## Table: change in volume per atom, substitution energy and distance to the site's neighbours of point defects in crystals that contain strontium

Below are 9 point defects in crystals that contain strontium. For each one, the table gives change in volume per atom, substitution energy and distance to the site's neighbours. The values come from PET-OMAD-S calculations in UPET.

<table>
<tr><th>crystal</th><th>crystal structure</th><th>defect</th><th>change in volume (%)</th><th>substitution energy (eV)</th><th>mean distance to neighbours (Å)</th></tr>
<tr><td>SrZnPdSi2</td><td>I-4m2</td><td>Au-doped, cell of 25 atoms</td><td>0.7</td><td>-0.38</td><td>2.5056</td></tr>
<tr><td>Ba3SrSi8</td><td>R32</td><td>Zn-doped, cell of 24 atoms</td><td>0.2</td><td>0.10</td><td>2.4347</td></tr>
<tr><td>SrGa2Au2</td><td>Cmme</td><td>Ge-doped, cell of 30 atoms</td><td>0.0</td><td>0.13</td><td>2.6020</td></tr>
<tr><td>SrAl2Si2</td><td>P-3m1</td><td>Ga-doped, cell of 30 atoms</td><td>-0.1</td><td>0.13</td><td>2.5281</td></tr>
<tr><td>SrPd2As2</td><td>I4/mmm</td><td>Ba-doped, cell of 25 atoms</td><td>1.2</td><td>0.17</td><td>3.3846</td></tr>
<tr><td>Sr2TiRuO6</td><td>P4/mmm</td><td>Ba-doped, cell of 40 atoms</td><td>0.8</td><td>0.26</td><td>2.7970</td></tr>
<tr><td>SrSi2</td><td>P4_132</td><td>Pb-doped, cell of 24 atoms</td><td>3.7</td><td>0.93</td><td>2.6676</td></tr>
<tr><td>BaSrSi4</td><td>P2/m</td><td>Rb-doped, cell of 24 atoms</td><td>0.8</td><td>1.46</td><td>3.2597</td></tr>
<tr><td>Sr2TiPbO6</td><td>P4mm</td><td>V-doped, cell of 40 atoms</td><td>-0.5</td><td>1.74</td><td>1.6539</td></tr>
</table>

Compare change in volume per atom and distance to the site's neighbours. In most cases, the crystal with the larger change in volume per atom also has the larger distance to the site's neighbours. Au-doped SrZnPdSi2 and Ge-doped SrGa2Au2 are one exception. The change in volume per atom of Au-doped SrZnPdSi2 is larger (0.7 % against 0.0 %). But its distance to the site's neighbours is smaller (2.5056 Å against 2.6020 Å). Ba-doped SrPd2As2 has the largest distance to the site's neighbours, at 3.3846 Å. V-doped Sr2TiPbO6 has the smallest, at 1.6539 Å.